Computed Fermi velocities for crystals of two elements

Here are 8 crystals of two elements. We calculated their Fermi velocities with PBEsol, using Elk 10.4.9. The geometries here were relaxed with LDA first. These calculations used them as they were. The mean atomic mass is just the formula, worked out. No calculation needed.

```
crystal   structure  mean atomic mass (u)  mean Fermi velocity (×10⁵ m/s)
TiMo      CsCl type                 71.91                           4.528
Ti3Hg    Cu3Au type                 86.05                           2.327
MnPt      CsCl type                125.01                           5.288
BeAl        WC type                 18.00                          11.483
AgF       rock salt                 63.43                           2.228
MnMo      CsCl type                 75.44                           3.515
TiMo           R-3m                 71.91                           4.359
BiSb       wurtzite                165.37                           3.097
```

Which crystal has the highest Fermi velocity? That's BeAl, at 11.483 ×10⁵ m/s. The lowest belongs to AgF, at 2.228 ×10⁵ m/s. The mean atomic mass doesn't tell you much about the Fermi velocity here. They aren't related in any clear way.